Below are 19 crystals of space group Pmm2. For each one, the table shows the effective hole mass and formation energy that come out of our PBEsol calculations in VASP.

| crystal | hole mass (mₑ) | formation energy (eV/atom) |
|---|---|---|
| Al2GaBAs4 | 0.19 | −0.1590 |
| GaIn3P4 | 0.14 | −0.2380 |
| AlGaIn2As2P2 | 0.13 | −0.2932 |
| Al2GaBP4 | 0.30 | −0.3219 |
| AlGa5As6 | 0.10 | −0.3340 |
| AlGa5As3P3 | 0.17 | −0.3685 |
| Cd8Te7Se | 0.13 | −0.3955 |
| MgZn5Te6 | 0.21 | −0.4597 |
| BeCd2PbSe4 | 0.42 | −0.5046 |
| Mg3Zn5Te8 | 0.25 | −0.5413 |
| Zn4TeSe2S | 0.23 | −0.6058 |
| Cs5Rb6NaO12 | 3.62 | −1.0804 |
| YAgSO | 1.03 | −1.6863 |
| Sc2NbPb4BiO12 | 0.67 | −2.0227 |
| Ba3CdSn4O12 | 1.66 | −2.0550 |
| TaAlPb2O6 | 0.46 | −2.3055 |
| LiTi2AlO6 | 2.06 | −2.7588 |
| ZrHf2GeO8 | 3.01 | −3.0135 |
| SrCaTi2O6 | 1.30 | −3.2545 |

Of all these crystals, AlGa5As6 shows the smallest effective hole mass at 0.10 mₑ, while Cs5Rb6NaO12 reaches 3.62 mₑ, the largest effective hole mass here. When the effective hole mass goes up, the formation energy mostly goes down. One exception shows up with Al2GaBAs4 and AlGa5As6: Al2GaBAs4 has the larger effective hole mass (0.19 mₑ against 0.10 mₑ), and still its formation energy is higher, −0.1590 eV/atom against −0.3340 eV/atom. The same thing happens with Cs5Rb6NaO12 and TaAlPb2O6. Going from TaAlPb2O6 to Cs5Rb6NaO12, the effective hole mass rises from 0.46 mₑ to 3.62 mₑ, and still the formation energy of Cs5Rb6NaO12, at −1.0804 eV/atom, is higher than the −2.3055 eV/atom of TaAlPb2O6. We get a mean effective hole mass of 1.73 mₑ for the 8 crystals that contain oxygen and 0.21 mₑ for all the others.